# Crystals of three elements: band gaps

This table holds calculated band gaps for 20 crystals of three elements. The method is TASK, and the program is GPAW 26.7.0. Before these calculations, each structure was relaxed with HSE06. The mean atomic mass is derived from the formula alone.

| crystal | structure | mean atomic mass (u) | band gap (eV) |
|---|---|---|---|
| CaSiO3 | cubic perovskite | 23.23 | 6.387 |
| ScVO4 | I4_1/amd | 26.65 | 3.543 |
| GeSiC2 | P3m1 | 31.18 | 2.386 |
| Zn2SiO4 | I-42d | 31.83 | 4.564 |
| NaNbO3 | P4mm | 32.78 | 2.652 |
| ZnGeO3 | R-3 | 37.20 | 4.132 |
| CaSnO3 | cubic perovskite | 41.36 | 3.541 |
| HfGeO4 | I4_1/amd | 52.52 | 6.260 |
| NbTlO4 | P2/c | 60.21 | 3.053 |
| CdGeP2 | I-42d | 61.75 | 1.830 |
| BaZrN2 | P4/nmm | 64.14 | 1.907 |
| YAgS2 | P-42_1m | 65.22 | 2.243 |
| ScCuSe2 | R-3m | 66.61 | 1.663 |
| GaCuSe2 | I-42d | 72.80 | 1.014 |
| ZnSnAs2 | I-42d | 83.48 | 0.800 |
| CuBiS2 | I-42d | 84.16 | 0.969 |
| AlCuTe2 | I-42d | 86.43 | 2.339 |
| SnPbSe2 | R3m | 120.96 | 1.137 |
| SnPbTe2 | R3m | 145.28 | 0.897 |
| GePb3Te4 | R3m | 150.58 | 1.506 |

As band gap rises, mean atomic mass mostly falls. Compare HfGeO4 with GeSiC2. With 6.260 eV, HfGeO4 has the larger band gap (against 2.386 eV), yet its mean atomic mass of 52.52 u is higher than the 31.18 u of GeSiC2. GePb3Te4 likewise runs against the trend. Its band gap of 1.506 eV is larger than the 0.800 eV of ZnSnAs2, while its mean atomic mass of 150.58 u is higher than the 83.48 u of ZnSnAs2. Band gap ranges from 0.800 eV for ZnSnAs2 to 6.387 eV for CaSiO3. Mean band gap: 4.266 eV for the 8 crystals that contain oxygen, 1.558 eV for the rest.